Table of c-axis product of resistivity and mean free path, c-axis Drude plasma energy and volume per atom, crystals of space group P-6m2

Calculated c-axis product of resistivity and mean free path, c-axis Drude plasma energy and volume per atom for 7 crystals of space group P-6m2 follow. Method: PBEsol, program: VASP 6.6.1. Mean atomic mass is not a calculated result. It follows from the formula.

| crystal | c-axis product of resistivity and mean free path (×10⁻¹⁶ Ω m²) | mean atomic mass (u) | c-axis Drude plasma energy (eV) | volume per atom (Å³) |
|---|---|---|---|---|
| Co3Rh | 7.311 | 69.9 | 5.193 | 11.39 |
| CoIr | 7.957 | 125.6 | 5.103 | 12.54 |
| CoPd | 14.164 | 82.7 | 4.491 | 12.67 |
| CoNiPd2 | 7.794 | 82.6 | 5.452 | 12.74 |
| PtRu3 | 11.857 | 124.6 | 5.053 | 13.76 |
| TiAl | 12.461 | 37.4 | 3.599 | 16.34 |
| HfTi | 20.523 | 113.2 | 2.832 | 19.17 |

CoNiPd2 has the highest c-axis Drude plasma energy, 5.452 eV. HfTi has the lowest, 2.832 eV. As a rule, the c-axis Drude plasma energy is lower in crystals whose c-axis product of resistivity and mean free path is larger.

CoPd and TiAl go against this tendency. CoPd has the larger c-axis product of resistivity and mean free path (14.164 ×10⁻¹⁶ Ω m² against 12.461 ×10⁻¹⁶ Ω m²), yet its c-axis Drude plasma energy is higher: 4.491 eV against 3.599 eV. The 4 crystals that contain cobalt have a mean c-axis Drude plasma energy of 5.060 eV. The others average 3.828 eV.